# Mean nearest-neighbour distance, density and maximum atomic spin moment for a set of crystals that contain nitrogen

I ran PBE calculations in VASP for 11 crystals that contain nitrogen, and the table below gives the mean nearest-neighbour distance, density and maximum atomic spin moment that came out of them. The column with the mean atomic mass needs no calculation, as it is fixed by the formula.

```
crystal    structure  mean nearest-neighbour distance (Å)  mean atomic mass (u)  density (g/cm³)  max. spin moment of an atom (μB)
Zn2GaCoN      P4/mmm                                 2.16                 54.68             6.76                             0.478
LiCo6N4        P-6m2                                 2.02                 37.87             7.40                             0.805
Hf2VMoN4        P4mm                                 2.11                 69.99            10.76                             1.295
CrW2N3         P-6m2                                 2.15                 76.95            12.93                             1.682
Zr3VN4         Pm-3m                                 2.26                 47.58             6.83                             1.910
TiCrCN           R3m                                 2.07                 31.47             5.60                             2.028
Ti2CrCN2        P3m1                                 2.08                 31.29             5.49                             2.085
FeN        rock salt                                 2.03                 34.93             6.90                             2.100
ZrTiCrN3        Imm2                                 2.11                 38.85             6.25                             2.404
HfCr2AlN4       P2/m                                 2.10                 45.69             7.89                             2.470
Mn3NiN         P-4m2                                 2.05                 47.50             7.07                             2.851
```

The density follows the mean atomic mass fairly well, in the sense that crystals whose mean atomic mass is higher mostly have a higher density too. Not every pair fits, though. Zn2GaCoN has a mean atomic mass of 54.68 u and LiCo6N4 one of 37.87 u, so Zn2GaCoN is the one with the higher mean atomic mass, and still its density of 6.76 g/cm³ is lower than the 7.40 g/cm³ of LiCo6N4. You might expect Zn2GaCoN to be denser than LiCo6N4, given its heavier atoms. It is less dense because those atoms take up more room, 13.4 Å³ per atom against 8.5 Å³. As density is the mean atomic mass divided by the volume per atom, the volume difference outweighs the mass difference. PBE usually gives volumes slightly larger than measured, and so densities that are slightly too low.